Each row gives the calculated elastic constant C12, maximum zone-centre phonon frequency without LO shift, volume per atom and elastic constant C11 for one of 9 crystals that contain zirconium. The calculations used MACE-MPA-0, run in MACE 0.3.16.

```
crystal	C12 (GPa)	max. phonon at Γ, no LO shift (cm⁻¹)	volume per atom (Å³)	C11 (GPa)
Ba3Zr2Te7 (I4/mmm)	23	176.6	37.459	74.85
Ba2ZrHfP4 (P4mm)	121	361.5	29.146	14.72
Ba2ZrHfN4 (P4mm)	121	683.4	18.560	145.78
Ba3ZrHfO7 (I4mm)	65	679.9	16.457	232.22
Zr2Hf2N3 (R3m)	143	532.1	13.598	377.98
Eu2ZrTiO6 (P4/mmm)	92	710.2	13.557	320.45
Zr3Hf4N7 (R-3m)	173	469.6	11.912	430.48
ZrHf2MoO8 (P-42m)	130	683.7	11.328	453.76
ZrTi4N5 (R-3m)	144	559.6	10.088	442.70
```

A larger volume per atom generally goes with a lower elastic constant C11. The trend does not hold for Ba3Zr2Te7 against Ba2ZrHfP4. Although Ba3Zr2Te7 has a larger volume per atom, 37.459 Å³ compared with 29.146 Å³, its elastic constant C11 of 74.85 GPa is higher than the 14.72 GPa of Ba2ZrHfP4. Crystals that contain barium, 4 in number, show a mean volume per atom of 25.405 Å³, while the others show 12.097 Å³. The volume per atom ranges from 10.088 Å³ for ZrTi4N5 to 37.459 Å³ for Ba3Zr2Te7.

Not all of these crystals need be attainable in practice. Calculations of this type cannot decide that, and some exist only on paper.